## On the mean nearest-neighbour distance and density of crystals that contain zirconium

This section turns to 17 crystals that contain zirconium, whose mean nearest-neighbour distance and density were computed with PBE as implemented in Quantum ESPRESSO 7.5 and are listed in the table that follows. The column of mean atomic masses stands apart from the rest, as these values follow from the formula rather than from the calculations.

| crystal | structure | mean nearest-neighbour distance (Å) | density (g/cm³) | mean atomic mass (u) |
|---|---|---|---|---|
| Zr2HfNbO8 | Pmm2 | 2.066 | 7.139 | 48.5 |
| ScZr2HfCu4Si8 | I4mm | 2.548 | 5.917 | 55.3 |
| ZrHf3N4 | Cmmm | 2.263 | 11.975 | 85.3 |
| ZrPtSn | half-Heusler | 2.777 | 10.200 | 135.0 |
| Zr4Ni7Ge6 | Im-3m | 2.551 | 8.006 | 71.3 |
| Ba3ZrTi2O9 | Pmm2 | 2.130 | 5.859 | 49.5 |
| BaCaZr2O6 | I-42m | 2.216 | 5.323 | 45.6 |
| ZrNb3O8 | Cmmm | 2.051 | 5.598 | 41.5 |
| ZrTi2TaVN5 | Imm2 | 2.138 | 7.918 | 48.9 |
| Zr2In3Au3 | P-4m2 | 3.042 | 11.290 | 139.7 |
| ZrTa2C3 | Immm | 2.249 | 11.549 | 81.5 |
| LiZr2SbO6 | P4/mmm | 2.218 | 4.847 | 40.7 |
| ZrTiS4 | P2_12_12 | 2.391 | 3.502 | 44.6 |
| LiZrCuS3 | Cmcm | 2.411 | 3.892 | 43.0 |
| ZrMo2N3 | P-3m1 | 2.175 | 8.392 | 54.2 |
| ZrHfNb2N4 | Pmc2_1 | 2.228 | 9.413 | 63.9 |
| Zr4Fe3Mo5 | C2/m | 2.730 | 8.295 | 84.3 |

The highest density in the table is found for ZrHf3N4, namely 11.975 g/cm³, and the lowest for ZrTiS4, namely 3.502 g/cm³. As a rough tendency, rather than a strict rule, the mean atomic mass is higher for those crystals whose density is higher. An exception can be seen in Zr2HfNbO8 compared with Ba3ZrTi2O9, since Zr2HfNbO8 has a higher density (7.139 g/cm³ as opposed to 5.859 g/cm³) but a lower mean atomic mass (48.5 u as opposed to 49.5 u). The lower density of Ba3ZrTi2O9 compared with Zr2HfNbO8, despite its heavier atoms, follows from the volume per atom, which is 14.04 Å³ for Ba3ZrTi2O9 and only 11.28 Å³ for Zr2HfNbO8. The mean density is 5.753 g/cm³ among the 5 crystals that contain oxygen and 8.362 g/cm³ among those that do not.